This data set contains 7 point defects in crystals that contain iodine. For each, Quantum ESPRESSO 7.5 with PBE+D3(BJ) provides the calculated maximum gap near the Fermi level and maximum atomic spin moment.

```
crystal    crystal structure                                     defect  max. gap near the Fermi level (eV)  max. spin moment of an atom (μB)
HgIBr                  P-4m2                                   12.5% Te                               0.381                             0.328
SbSeI                   Pnma                                   12.5% Te                               0.845                             0.356
PbI2                  P6_3mc  I vacancy (site 1 of 4), cell of 35 atoms                               1.148                             0.103
ZnI2O6                    P3  I vacancy (site 2 of 2), cell of 26 atoms                               1.571                             0.094
Hg3AsSe4I             P6_3mc                  P-doped, cell of 36 atoms                               0.715                             0.156
CdPbI4                  P3m1  I vacancy (site 1 of 4), cell of 23 atoms                               1.388                             0.133
LaIO                  P4/nmm                I vacancy, cell of 23 atoms                               2.453                             0.033
```

In most cases, a crystal whose maximum atomic spin moment is larger has a smaller maximum gap near the Fermi level. SbSeI with 12.5% Te breaks the pattern relative to HgIBr with 12.5% Te. Its maximum atomic spin moment is larger (0.356 μB against 0.328 μB), while its maximum gap near the Fermi level is larger (0.845 eV against 0.381 eV).